# Maximum shift of a host atom, defect formation energy, gap between filled and empty levels and outward shift of the neighbours of point defects in crystals that contain molybdenum

Here are the maximum shift of a host atom, defect formation energy, gap between filled and empty levels and outward shift of the neighbours I got for 14 point defects in crystals that contain molybdenum. All values were calculated in the unnamed plane-wave code with rVV10.

| crystal | crystal structure | defect | max. shift of a host atom (Å) | defect formation energy (eV) | gap between filled and empty levels (eV) | mean outward shift of neighbours (Å) |
|---|---|---|---|---|---|---|
| Mo2Te3Se | P3m1 | Te vacancy (site 2 of 3), cell of 23 atoms | 0.06 | 2.60 | 0.00 | 0.0 |
| Mo2Te3S | P3m1 | S vacancy, cell of 23 atoms | 0.14 | 3.48 | 0.00 | 0.0 |
| WMoTe4 | P-6m2 | Mo vacancy, cell of 23 atoms | 0.08 | 2.71 | 0.00 | −0.1 |
| WMoTe2Se2 | P3m1 | W vacancy (site 1 of 2), cell of 35 atoms | 0.17 | 2.65 | 0.00 | 0.0 |
| Mo2TeS3 | P3m1 | S vacancy (site 2 of 3), cell of 23 atoms | 0.08 | 3.31 | 0.00 | 0.0 |
| Mo4Te4Se3S | P3m1 | Te-on-Se antisite (site 2 of 3), cell of 48 atoms | 0.07 | 0.56 | 0.17 | 0.1 |
| W3MoTeSe7 | Cm | Mo-on-Se antisite (site 3 of 7), cell of 24 atoms | 0.11 | 4.73 | 0.00 | −0.1 |
| W2Mo2TeS7 | Cm | S vacancy (site 2 of 7), cell of 23 atoms | 0.04 | 3.26 | 0.13 | 0.0 |
| WMo3S8 | Imm2 | W-on-Mo antisite (site 1 of 2), cell of 24 atoms | 0.01 | 0.22 | 0.84 | 0.0 |
| WMo3Te4S4 | P3m1 | W-on-Mo antisite (site 2 of 3), cell of 36 atoms | 0.01 | 0.20 | 0.00 | 0.0 |
| WMoSe2S2 | P3m1 | Se-on-Mo antisite, −1.5% biaxial strain in the (0001) plane, cell of 24 atoms | 0.24 | 5.92 | 0.08 | 0.2 |
| W3MoS8 | P-6m2 | W vacancy (site 1 of 2), cell of 35 atoms | 0.33 | 5.16 | 0.13 | 0.0 |
| WMoSe4 | P-6m2 | Se vacancy (next to 3 W), cell of 23 atoms | 0.10 | 2.92 | 0.57 | −0.1 |
| W3MoTe4Se4 | Pm | W-on-Te antisite (site 4 of 4), cell of 24 atoms | 0.41 | 3.86 | 0.03 | 0.0 |

Crystals with a higher defect formation energy mostly had a larger maximum shift of a host atom as well. One exception was the S vacancy in Mo2TeS3: its defect formation energy was higher than that of the W vacancy in WMoTe2Se2 (3.31 eV against 2.65 eV), yet its maximum shift of a host atom was smaller (0.08 Å against 0.17 Å). The energies refer to neutral defects, with the pure elements as the source and sink of atoms.